## Refractive index at 589 nm with excitons, exciton binding energy and energy of the first bright exciton across crystals of four elements

The table below covers 10 crystals of four elements and gives the refractive index at 589 nm with excitons, exciton binding energy and energy of the first bright exciton of each. HSE06+BSE calculations in VASP supply every value. The crystal structures come from an earlier relaxation with r2SCAN.

```
crystal     structure  refractive index at 589 nm, with excitons  binding energy of the lowest direct exciton (eV)  first bright exciton (eV)
CuCSN             R3m                                      2.410                                             0.322                      3.507
Li2BeSnS4         I-4                                      2.420                                             0.364                      3.292
ScZnGaO4          R3m                                      2.014                                             0.441                      3.774
Zr2GeSnO8         I-4                                      2.223                                             0.576                      4.921
TaNbIn2O8          P2                                      2.271                                             0.644                      4.572
SrGa2Ge2O8        P-3                                      1.771                                             0.753                      4.298
MgZrTiO5       Cmc2_1                                      2.147                                             1.008                      4.068
SrCaTi2O6          R3                                      2.198                                             1.073                      4.357
Sc2TiSnO7          Cm                                      2.097                                             1.485                      4.603
KAlC2O6           R-3                                      1.672                                             3.193                      5.964
```

A higher refractive index at 589 nm with excitons generally goes with a smaller exciton binding energy in this table. SrCaTi2O6 and ScZnGaO4 run against this tendency: SrCaTi2O6 has the higher refractive index at 589 nm with excitons (2.198 against 2.014), yet its exciton binding energy is larger (1.073 eV against 0.441 eV). The refractive index at 589 nm with excitons of Sc2TiSnO7 (2.097) is higher than that of SrGa2Ge2O8 (1.771), and still the exciton binding energy of Sc2TiSnO7, 1.485 eV, is larger than the 0.753 eV of SrGa2Ge2O8. This pair also runs against the tendency. The table's highest refractive index at 589 nm with excitons belongs to Li2BeSnS4 (2.420), its lowest to KAlC2O6 (1.672).